Silicon interstitials compared by gap between filled and empty levels and maximum shift of a host atom

Below are 6 silicon interstitials with their gap between filled and empty levels and maximum shift of a host atom. The values come from PBE calculations in GPAW.

| crystal | crystal structure | defect | gap between filled and empty levels (eV) | max. shift of a host atom (Å) |
|---|---|---|---|---|
| Si5Ge | P3m1 | Si interstitial, cell of 25 atoms | 0.00 | 0.15 |
| SiC | P6_3mc | Si interstitial, cell of 33 atoms | 0.00 | 0.20 |
| Si7Ge3 | Cm | Si interstitial, cell of 31 atoms | 0.00 | 0.27 |
| Si3N4 | P6_3/m | Si interstitial, cell of 29 atoms | 0.99 | 0.28 |
| SiO2 | I-4 | Si interstitial, cell of 37 atoms | 1.62 | 1.32 |
| Zr2SiGeO8 | I-4 | Si interstitial, cell of 25 atoms | 1.24 | 1.52 |

Where the maximum shift of a host atom is larger, the gap between filled and empty levels is mostly larger too. The Si interstitial in Zr2SiGeO8 and the Si interstitial in SiO2 go against this: the Si interstitial in Zr2SiGeO8 has the larger maximum shift of a host atom (1.52 Å against 1.32 Å), yet its gap between filled and empty levels is smaller (1.24 eV against 1.62 eV).